Minimum direct gap and ionisation energy of films with (101) faces

For 10 films with (101) faces, the minimum direct gap and ionisation energy were calculated with r2SCAN using VASP, and the results are collected in the table below. Structural relaxation was done beforehand, with PBEsol.

```
crystal           crystal structure                     film  minimum direct gap (eV)  ionisation energy (eV)
HfO2(101)                  P4_2/nmc                    8.8 Å                      4.9                     7.1
Sc2BiBrO4(101)                    –    7 Å, O at the surface                      3.4                     5.6
Sc2BiSeBrO3(101)                  –   7 Å, Se at the surface                      3.3                     6.5
GeO2(101)                    rutile                    9.7 Å                      2.3                     7.8
Bi2SeO2(101)                 I4/mmm                   11.1 Å                      1.8                     4.7
InTlSe2(101)                 I4/mcm                   10.4 Å                      1.7                     5.0
NaGaTe2(101)                 I4/mcm                   10.4 Å                      1.3                     5.2
BaZn2As2(101)                     –  12 Å, As at the surface                      0.8                     4.6
InTe(101)                    I4/mcm                    8.1 Å                      0.7                     4.3
BaRu2As2(101)                I4/mmm                    3.9 Å                      0.2                     4.3
```

If the crystals are compared in pairs, the one with the larger minimum direct gap usually also has the higher ionisation energy. The trend does not hold everywhere. Compare Sc2BiBrO4(101) and GeO2(101), with a minimum direct gap of 3.4 eV and 2.3 eV respectively. Although Sc2BiBrO4(101) has the larger minimum direct gap, its ionisation energy of 5.6 eV is lower than the 7.8 eV found for GeO2(101).

The mean minimum direct gap is 3.1 eV among the 5 crystals that contain oxygen and 0.9 eV among the remainder. The minimum direct gap ranges from 0.2 eV for BaRu2As2(101) to 4.9 eV for HfO2(101).